Calculated elastic constant C44, longitudinal speed of sound, elastic constant C11 and effective electron mass of crystals that contain lead

Listed below are the elastic constant C44, longitudinal speed of sound, elastic constant C11 and effective electron mass of 7 crystals that contain lead. All values were calculated with SCAN in VASP 6.6.1.

```
crystal,C44 (GPa),longitudinal speed of sound (km/s),C11 (GPa),electron mass (mₑ)
PbTe (rock salt),15.70,3.1,117.7,0.1
Ba2TiPbO6 (Fm-3m),88.54,6.2,289.3,0.4
ZrAl2PbO6 (P4/mmm),151.68,7.5,394.8,0.7
Ba2ZrPbO6 (P4/mmm),77.72,6.0,283.1,0.2
CsPbCl3 (cubic perovskite),5.45,3.2,63.5,0.3
PbZrO3 (cubic perovskite),67.77,6.0,335.6,0.3
PbSe (rock salt),18.51,3.4,131.9,0.1
```

In the table, the highest elastic constant C11 belongs to ZrAl2PbO6 (394.8 GPa) and the lowest elastic constant C11 to CsPbCl3 (63.5 GPa). In general, the elastic constant C11 is higher for crystals whose longitudinal speed of sound is higher. Against this tendency, Ba2TiPbO6 has a higher longitudinal speed of sound than PbZrO3 (6.2 km/s and 6.0 km/s) and still a lower elastic constant C11 (289.3 GPa and 335.6 GPa). For the 4 crystals that contain oxygen, the mean elastic constant C11 is 325.7 GPa, compared with 104.4 GPa for the rest.